We worked through 10 crystals of space group P3m1 that contain carbon in UPET 0.3.1, computing the lattice parameter a, shear modulus and elastic constant C13 of each with PET-OMAD-S, and the results went into the table below.

| crystal | a (Å) | shear modulus (GPa) | C13 (GPa) |
|---|---|---|---|
| HfSiGeC | 3.7794 | 46.04 | 44.22 |
| Si5Ge3PbC3 | 3.5572 | 51.73 | 60.13 |
| HfNb3Si2C6 | 3.2991 | 60.12 | 126.49 |
| Si4Ge2SnC3 | 3.4525 | 62.45 | 69.83 |
| TiWSi2C4 | 3.1434 | 75.92 | 123.36 |
| TaSi5C6 | 3.1201 | 98.46 | 104.52 |
| HfMo2CN2 | 3.0778 | 98.75 | 256.89 |
| Ta2VMoC2 | 3.0321 | 101.77 | 147.75 |
| Ti5NbAl2C4 | 3.0606 | 114.85 | 80.65 |
| SiC7 | 2.6424 | 326.00 | 30.18 |

For lattice parameter a, the range ran from 2.6424 Å for SiC7 up to 3.7794 Å for HfSiGeC. When we lined up lattice parameter a against shear modulus, the crystals with a larger lattice parameter a mostly had a lower shear modulus, though not in every case. Si4Ge2SnC3 and HfNb3Si2C6 were among the cases that broke the trend. With 3.4525 Å, Si4Ge2SnC3 had a lattice parameter a that was larger than the 3.2991 Å of HfNb3Si2C6, and still its shear modulus of 62.45 GPa was higher than the 60.12 GPa of HfNb3Si2C6.